# Calculated maximum shift of a host atom and density of states near the Fermi level of point defects in crystals that contain zirconium

Calculated values of maximum shift of a host atom and density of states near the Fermi level are given below for 10 point defects in crystals that contain zirconium. All calculations were performed with PBEsol in VASP 6.6.1.

```
crystal	crystal structure	defect	max. shift of a host atom (Å)	DOS within 0.4 eV of the Fermi level (states/eV per atom)
Zr2Al	P6_3/mmc	Al-on-Zr antisite (14-fold site), cell of 36 atoms	0.154	0.8
ZrTi3Si8	Cm	Si-on-Ti antisite (site 1 of 2), cell of 24 atoms	0.137	0.3
Zr2TaC	P6_3/mmc	C vacancy, cell of 31 atoms	0.094	0.8
ZrTi2N3	P-3m1	Zr vacancy, cell of 23 atoms	0.087	0.4
ZrTa4C5	R-3m	Zr vacancy, cell of 39 atoms	0.074	0.3
ScZr2InN4	R3m	In-on-Zr antisite (site 1 of 2), cell of 32 atoms	0.037	0.2
Zr2HfTiN4	I4/mmm	Ti-on-Hf antisite, cell of 32 atoms	0.028	0.4
ZrHf2CN2	P3m1	Hf-on-Zr antisite, cell of 24 atoms	0.028	0.3
ZrHfC2	R-3m	Hf-on-Zr antisite, cell of 28 atoms	0.014	0.1
ZrHfCN	R3m	N-on-C antisite, cell of 28 atoms	0.012	0.2
```

Crystals with a higher density of states near the Fermi level mostly have a larger maximum shift of a host atom as well. One exception is given by the Ti-on-Hf antisite in Zr2HfTiN4 and the Si-on-Ti antisite in ZrTi3Si8, with values of density of states near the Fermi level of 0.4 states/eV per atom and 0.3 states/eV per atom and values of maximum shift of a host atom of 0.028 Å and 0.137 Å. Here the crystal with the higher density of states near the Fermi level, the Ti-on-Hf antisite in Zr2HfTiN4, has the smaller maximum shift of a host atom. The largest maximum shift of a host atom in the table is found for the Al-on-Zr antisite in Zr2Al (0.154 Å), the smallest for the N-on-C antisite in ZrHfCN (0.012 Å).